Calculated values of entropy at 298 K, bulk modulus and shear modulus across crystals that contain calcium

What follows is a table of entropy at 298 K, bulk modulus and shear modulus for 6 crystals that contain calcium, computed with UPET 0.3.1 at the PET-OMAD-S level.

```
crystal            entropy at 298 K (J/(K·mol of atoms))  bulk modulus (GPa)  shear modulus (GPa)
Ca2SeS (P4/mmm)                                    31.97                  54                 36.2
CaNi2Si2 (I4/mmm)                                  26.36                 108                 51.6
SrCaW2O8 (I-4)                                     23.06                  75                 31.5
CaGa (Cmcm)                                        38.62                  37                 25.3
CaWO4 (I4_1/amd)                                   24.02                  77                 27.1
CaCd3O4 (Pm-3m)                                    26.82                 130                 57.3
```

In general, the bulk modulus follows the shear modulus: where the shear modulus is higher, the bulk modulus is usually higher too. An example that runs the other way is Ca2SeS, whose shear modulus of 36.2 GPa is higher than the 27.1 GPa of CaWO4, while its bulk modulus, 54 GPa, is lower than the 77 GPa found for CaWO4. The shear modulus is highest for CaCd3O4, with 57.3 GPa, and lowest for CaGa, with 25.3 GPa.